Summary of heat capacity at 300 K and formation energy for crystals that contain mercury

Calculations with PET-OMAD-S in UPET 0.3.1 gave the heat capacity at 300 K and formation energy listed here for 17 crystals that contain mercury. The mean atomic mass needed no calculation beyond the formula.

```
crystal,isobaric heat capacity at 300 K (J/(K·mol of atoms)),mean atomic mass (u),formation energy (eV/atom)
BaSr2Hg3 (P-3m1),25.7,152.4,-0.5570
Al2HgTe4 (I-4),23.6,109.3,-0.3362
In2HgTe4 (I-4),24.7,134.4,-0.2550
TlHg (CsCl type),27.2,202.5,-0.0156
Cd3HgS4 (Cm),23.3,83.3,-0.5212
MgHgS2 (P3m1),22.8,72.3,-0.7996
Zn3HgTe4 (P-43m),24.3,113.4,-0.3274
CdHgS2 (R3m),23.4,94.3,-0.4083
Cs2HgSnTe4 (I-42m),25.9,136.9,-0.5819
Cd2HgS3 (Imm2),23.3,86.9,-0.4824
In2HgSe4 (I-4),24.2,106.6,-0.4366
Cu2HgSiS4 (I-42m),22.3,60.5,-0.4450
LiHg (CsCl type),24.4,103.8,-0.4293
Rb2HgSnTe4 (I-42m),25.5,125.1,-0.5558
ZnHgSe2 (P-4m2),24.1,106.0,-0.4233
Cd3HgS4 (P-4m2),23.3,83.3,-0.5204
MgHgS2 (R3m),22.8,72.3,-0.7984
```

As a tendency, crystals with a higher mean atomic mass also showed a higher heat capacity at 300 K. A counterexample was Al2HgTe4 compared with LiHg. Its mean atomic mass of 109.3 u exceeded the 103.8 u of LiHg, but its heat capacity at 300 K of 23.6 J/(K·mol of atoms) was lower than the 24.4 J/(K·mol of atoms) of LiHg. Averaged over the 7 crystals that contain sulfur, the heat capacity at 300 K was 23.0 J/(K·mol of atoms), compared with 25.0 J/(K·mol of atoms) for the others.